In the table, 13 crystals of space group I-42m that contain oxygen appear with their formation energy, lattice parameter a and band gap. Each value was calculated with LDA in GPAW. Band gaps from LDA are usually underestimated compared with measurements. The calculations said nothing about whether every one of these crystals can be synthesised. Some are known only as predictions.

```
crystal    formation energy (eV/atom)  a (Å)  band gap (eV)
LuYAl2O6                       −3.643   5.12           3.71
LaLuAl2O6                      −3.633   5.20           3.77
YScAl2O6                       −3.588   5.09           2.98
KLaZr2O6                       −3.571   5.64           3.82
SrCaTi2O6                      −3.520   5.36           2.27
BaCaTi2O6                      −3.460   5.45           2.02
KLaNb2O6                       −3.148   5.58           0.00
KYNb2O6                        −3.061   5.48           0.00
LaYGa2O6                       −3.006   5.36           3.65
KScNb2O6                       −2.951   5.41           0.00
KNb2BiO6                       −2.511   5.57           0.00
Zn2SiO4                        −2.281   4.63           2.76
Cu2SiO4                        −1.600   5.10           0.00
```

We found no clear connection between lattice parameter a and band gap among these crystals. We split the table into the 5 crystals that contain potassium and the others. The mean lattice parameter a was 5.54 Å for the first group and 5.16 Å for the second. In this set, the lattice parameter a ranged from 4.63 Å for Zn2SiO4 to 5.64 Å for KLaZr2O6.